### Crystals that contain sulfur, calculated elastic constant C44, maximum zone-centre phonon frequency without LO shift and elastic constant C11

Values of elastic constant C44, maximum zone-centre phonon frequency without LO shift and elastic constant C11 for 11 crystals that contain sulfur follow. They were calculated with PBEsol+D3 in SIESTA.

| crystal | C44 (GPa) | max. phonon at Γ, no LO shift (cm⁻¹) | C11 (GPa) |
|---|---|---|---|
| Cd4TeS3 (P3m1) | 9.9 | 314 | 84.5 |
| MgCd3Se2S2 (P3m1) | 10.4 | 367 | 83.2 |
| Mg4TeS3 (P3m1) | 11.6 | 396 | 76.7 |
| CdHgSeS (P3m1) | 11.7 | 283 | 96.6 |
| Al2SeS (P6_3mc) | 11.8 | 491 | 103.9 |
| In2SeS (P6_3mc) | 13.1 | 282 | 71.7 |
| Cd5TeSe2S2 (I-4m2) | 19.3 | 298 | 87.7 |
| Zn4TeS3 (P3m1) | 19.8 | 366 | 113.7 |
| Li2CdSnS4 (I-42m) | 20.8 | 441 | 65.7 |
| In2HgS4 (I-4) | 26.7 | 332 | 49.9 |
| LiInS2 (R-3m) | 38.8 | 337 | 131.7 |

No clear link between elastic constant C44 and elastic constant C11 appears in these data. The elastic constant C11 ranges from 49.9 GPa for In2HgS4 to 131.7 GPa for LiInS2.